Calculated maximum gap near the Fermi level and maximum atomic spin moment for point defects in crystals that contain chlorine

What follows is a table of 6 point defects in crystals that contain chlorine. For each, the maximum gap near the Fermi level and maximum atomic spin moment come from calculations with r2SCAN+D3(BJ), carried out in the unnamed plane-wave code. Before these calculations, each structure was relaxed with another method, PBE+D3(BJ).

| crystal | crystal structure | defect | max. gap near the Fermi level (eV) | max. spin moment of an atom (μB) |
|---|---|---|---|---|
| Zr2TiSnN4Cl4 | Fmm2 | Sb-doped, cell of 36 atoms | 0.945 | 0.109 |
| Nb2Br5Cl3 | Cm | Cl vacancy (site 2 of 3), cell of 29 atoms | 0.848 | 0.148 |
| Ta2Br5Cl3 | Cm | Li interstitial, cell of 31 atoms | 0.830 | 0.155 |
| HfNCl | R-3m | C-doped, +1.6% biaxial strain in the (0001) plane, cell of 24 atoms | 1.418 | 0.418 |
| Cd2BrCl3 | P3m1 | S-doped, cell of 24 atoms | 2.801 | 0.549 |
| VBrCl | Cm | Se-doped, cell of 36 atoms | 1.659 | 2.431 |

- The maximum atomic spin moment ranges from 0.109 μB for Sb-doped Zr2TiSnN4Cl4 up to 2.431 μB for Se-doped VBrCl.
- As a rule of thumb, the maximum gap near the Fermi level follows the maximum atomic spin moment here. A crystal whose maximum atomic spin moment is larger mostly has a maximum gap near the Fermi level that is larger.
- One exception is the Li interstitial in Ta2Br5Cl3. Its maximum atomic spin moment of 0.155 μB is larger than the 0.109 μB of Sb-doped Zr2TiSnN4Cl4, but its maximum gap near the Fermi level, at 0.830 eV, is smaller than that of Sb-doped Zr2TiSnN4Cl4, at 0.945 eV.